Calculations with PET-OMAD-S, performed in UPET, provide the maximum shift of a host atom and outward shift of the neighbours of 10 arsenic vacancies in crystals that contain phosphorus, which are shown in the table.

| crystal | crystal structure | defect | max. shift of a host atom (Å) | mean outward shift of neighbours (Å) |
|---|---|---|---|---|
| TaNbAsP | Imm2 | As vacancy, cell of 35 atoms | 0.0 | 0.0 |
| Al2Ga2AsP3 | Pm | As vacancy (next to 4 Ga), cell of 31 atoms | 0.4 | -0.2 |
| Na2Re2AsP | P4mm | As vacancy, +3% biaxial strain in the (001) plane, cell of 23 atoms | 0.5 | -0.3 |
| In2AsP | R3m | As vacancy, cell of 27 atoms | 0.5 | -0.2 |
| GaInAsP | Cm | As vacancy (next to 1 Ga and 3 In), cell of 35 atoms | 0.5 | -0.2 |
| Al2In2As3P | Fmm2 | As vacancy (site 2 of 2), cell of 39 atoms | 0.6 | -0.1 |
| In4As3P | I-42m | As vacancy (site 2 of 2), cell of 31 atoms | 0.6 | -0.1 |
| ZrZn4As2P2 | P4/mmm | As vacancy (4-fold site), cell of 35 atoms | 0.6 | 0.2 |
| Ga5InAs4P2 | Pm | As vacancy (site 1 of 4), cell of 23 atoms | 0.7 | -0.2 |
| Ga3SbAsP | P3m1 | As vacancy, cell of 23 atoms | 1.6 | -0.5 |

The outward shift of the neighbours does not follow the maximum shift of a host atom in any evident way here. Averaged over the 4 crystals that contain gallium, the outward shift of the neighbours is -0.3 Å. For the remaining crystals the mean is -0.1 Å. The largest outward shift of the neighbours in the table belongs to the As vacancy in ZrZn4As2P2 (0.2 Å), while the As vacancy in Ga3SbAsP has the smallest (-0.5 Å).